**Calculated transverse speed of sound, bulk modulus and density of crystals of space group Pm-3m that contain sulfur**

We calculated the transverse speed of sound, bulk modulus and density of 7 crystals of space group Pm-3m that contain sulfur with LDA. The calculations were run in Quantum ESPRESSO. The results are in the table.

| crystal | transverse speed of sound (km/s) | bulk modulus (GPa) | density (g/cm³) |
|---|---|---|---|
| Sc3PbS4 | 3.154 | 97.2 | 5.20 |
| Y3PbS4 | 2.776 | 94.6 | 5.92 |
| ScPb3S4 | 2.039 | 71.3 | 7.15 |
| YPb3S4 | 1.774 | 70.8 | 7.30 |
| SrPb3S4 | 2.196 | 64.1 | 6.93 |
| Pb4SeS3 | 2.032 | 63.9 | 8.15 |
| Sr4TeS3 | 2.763 | 51.4 | 4.23 |

The density and the transverse speed of sound tend to move in opposite directions. A crystal with a higher density usually has a lower transverse speed of sound. Sc3PbS4 and Sr4TeS3 go against this trend. The density of Sc3PbS4 is higher (5.20 g/cm³ against 4.23 g/cm³). But its transverse speed of sound is higher (3.154 km/s against 2.763 km/s). The highest density belongs to Pb4SeS3, with 8.15 g/cm³. The lowest density belongs to Sr4TeS3, with 4.23 g/cm³.

LDA usually gives volumes slightly smaller than measured ones. So the densities are slightly too high.